**Calculated shear modulus, formation energy, minimum optical phonon frequency and density for crystals of space group Cm**

What follows is a table of 13 crystals of space group Cm, each given with its shear modulus, formation energy, minimum optical phonon frequency and density. None of these figures was measured: they come from calculations with MACE-MPA-0, carried out in MACE.

```
crystal,shear modulus (GPa),formation energy (eV/atom),min. optical phonon at Γ (cm⁻¹),density (g/cm³)
In3AuSn,7.6,-0.06,14,8.601
ZnHg3Se2S2,15.6,-0.30,22,6.797
LiZrTiBiO6,23.3,-2.60,58,4.850
AlIn4As2P3,27.6,-0.30,52,4.582
Si5Ge6Pb,32.5,0.10,50,4.705
Mg3HgO4,32.7,-2.12,31,5.180
Zn4CdO5,34.5,-1.47,64,5.708
Si3Ge6Sn,36.5,0.03,66,4.543
VFe5Ge2Sn2,43.7,-0.04,70,7.867
Ba3Ti2SnO9,49.3,-2.92,60,6.267
TaVH,55.0,-0.16,171,11.245
TaNbP2,112.5,-0.93,87,9.009
FeNiB,113.5,-0.25,108,7.764
```

Of all the entries, FeNiB shows the highest shear modulus and In3AuSn the lowest: 113.5 GPa against 7.6 GPa. Read row by row, the table suggests that the minimum optical phonon frequency mostly follows the shear modulus upward. The trend fails for Mg3HgO4 against LiZrTiBiO6: Mg3HgO4 leads in shear modulus (32.7 GPa against 23.3 GPa), but its minimum optical phonon frequency is lower (31 cm⁻¹ against 58 cm⁻¹). Not every crystal in this list is known to be obtainable, and calculations of this sort cannot decide the question. A few exist only on paper.